Calculated values of transverse speed of sound and volume per atom are given for 13 crystals that contain tin. All calculations were carried out in MACE at the MACE-MPA-0 level.

| crystal | structure | transverse speed of sound (km/s) | volume per atom (Å³) |
|---|---|---|---|
| SnPb3Te3S | P4/mmm | 1.68 | 33.097 |
| Ge3SnPb3C | Amm2 | 1.53 | 27.617 |
| Si3Sn | P3m1 | 3.01 | 23.956 |
| Si7Ge8Sn | Cm | 3.00 | 22.490 |
| Ge3Sn3P8 | R-3m | 1.95 | 22.009 |
| YVNi2Sn2 | R3m | 2.27 | 19.482 |
| Si2GeSnO8 | P1 | 2.81 | 17.698 |
| Sn3N4 | P6_3/m | 2.53 | 17.071 |
| ZrSiSnC | Pmn2_1 | 2.51 | 16.797 |
| BaSr2Sn3O9 | P-3m1 | 3.55 | 14.139 |
| ZrGe2SnO8 | C222 | 3.24 | 12.815 |
| Si3GeSnC5 | C222_1 | 4.88 | 11.939 |
| Si2GeSnO8 | P-1 | 5.16 | 9.493 |

At the upper end of the range of volume per atom lies SnPb3Te3S with 33.097 Å³. At the lower end lies Si2GeSnO8 (P-1) with 9.493 Å³. A tendency is seen for the transverse speed of sound to be lower where the volume per atom is larger. Against this tendency, the transverse speed of sound of Si3Sn (3.01 km/s) is higher than that of ZrSiSnC (2.51 km/s), even though the volume per atom of Si3Sn (23.956 Å³) is larger than that of ZrSiSnC (16.797 Å³).